The 18 crystals of space group P2_1/m in the table were treated with PBE in VASP, and their densities are given as calculated. Unlike the other columns, the mean atomic mass comes from the formula, not from the calculations.

| crystal | mean atomic mass (u) | density (g/cm³) |
|---|---|---|
| Sr | 87.62 | 2.62 |
| SnPbO2 | 89.48 | 7.18 |
| BaS | 84.70 | 3.45 |
| P | 30.97 | 3.51 |
| VAl2N3 | 24.49 | 4.76 |
| LiBe | 7.98 | 1.08 |
| MgS | 28.18 | 2.62 |
| Sn | 118.71 | 7.06 |
| RbHO | 34.16 | 3.14 |
| Sn2PbO3 | 82.10 | 6.83 |
| Ba | 137.33 | 3.58 |
| Mg4S | 25.86 | 1.91 |
| Ga | 69.72 | 6.02 |
| TiRu4 | 90.43 | 10.57 |
| BN | 12.41 | 2.72 |
| ZrSe3 | 82.03 | 5.18 |
| MgC | 18.16 | 2.32 |
| BaLi2S2 | 43.07 | 3.10 |

Among these crystals, the density is highest for TiRu4 (10.57 g/cm³) and lowest for LiBe (1.08 g/cm³). Ordered by mean atomic mass, the crystals fall roughly into the same order of density. Compared with VAl2N3, Sr has a higher mean atomic mass (87.62 u against 24.49 u) but a lower density (2.62 g/cm³ against 4.76 g/cm³), contrary to the trend. The lower density of Sr relative to VAl2N3, despite its heavier atoms, follows from the space each atom occupies: the volume per atom is 55.6 Å³ for Sr and 8.5 Å³ for VAl2N3. As density is mean atomic mass divided by volume per atom, the larger volume decides the comparison. The same irregularity appears for Ba relative to Sn2PbO3: a higher mean atomic mass of 137.33 u, compared with 82.10 u, goes with a lower density of 3.58 g/cm³, compared with 6.83 g/cm³. Although the atoms of Ba are heavier than those of Sn2PbO3, Ba is the less dense crystal. Density is mean atomic mass over volume per atom, and the volume per atom of Ba, 63.8 Å³, exceeds that of Sn2PbO3, 20.0 Å³, enough to outweigh the greater mass. Averaged over the 3 crystals that contain tin, the density is 7.02 g/cm³, against 3.77 g/cm³ for the rest.